For 11 crystals that contain iron we calculated the maximum atomic spin moment, formation energy and density with AM05 in SIESTA 5.4.2, and the results are in the table below. The mean atomic mass is not a calculated result. It follows directly from the formula.

| crystal | structure | max. spin moment of an atom (μB) | formation energy (eV/atom) | mean atomic mass (u) | density (g/cm³) |
|---|---|---|---|---|---|
| Mn3FeF8 | P2/m | 4.558 | -2.249 | 31.05 | 4.15 |
| Ba2TaFeO6 | Fm-3m | 3.940 | -2.674 | 60.74 | 7.59 |
| FePO3 | R3m | 3.693 | -1.298 | 26.96 | 3.57 |
| FeRuBi2O6 | R3 | 3.639 | -1.053 | 67.09 | 9.15 |
| Fe2RuBiO6 | R3 | 3.592 | -1.066 | 51.77 | 7.55 |
| Fe4Co3Pd | P4/mmm | 2.803 | -0.003 | 63.32 | 9.13 |
| Fe4Co3Pt | P4/mmm | 2.773 | -0.042 | 74.41 | 10.68 |
| MnFe4Co3 | P4/mmm | 2.672 | 0.027 | 56.89 | 8.69 |
| FeNi2 | Cmmm | 2.616 | -0.064 | 57.74 | 9.03 |
| SrFeNO2 | P4/mmm | 1.957 | -1.405 | 37.89 | 5.69 |
| LiFe2CuO6 | R32 | 1.936 | -1.107 | 27.82 | 5.23 |

The formation energy ranges from -2.674 eV/atom for Ba2TaFeO6 up to 0.027 eV/atom for MnFe4Co3. On the whole, the density and the formation energy go up together: a higher density tends to come with a higher formation energy. The trend breaks for Ba2TaFeO6 and FePO3. Ba2TaFeO6 has a density of 7.59 g/cm³ and FePO3 one of 3.57 g/cm³, yet the formation energy is -2.674 eV/atom for Ba2TaFeO6 and -1.298 eV/atom for FePO3, so lower for Ba2TaFeO6.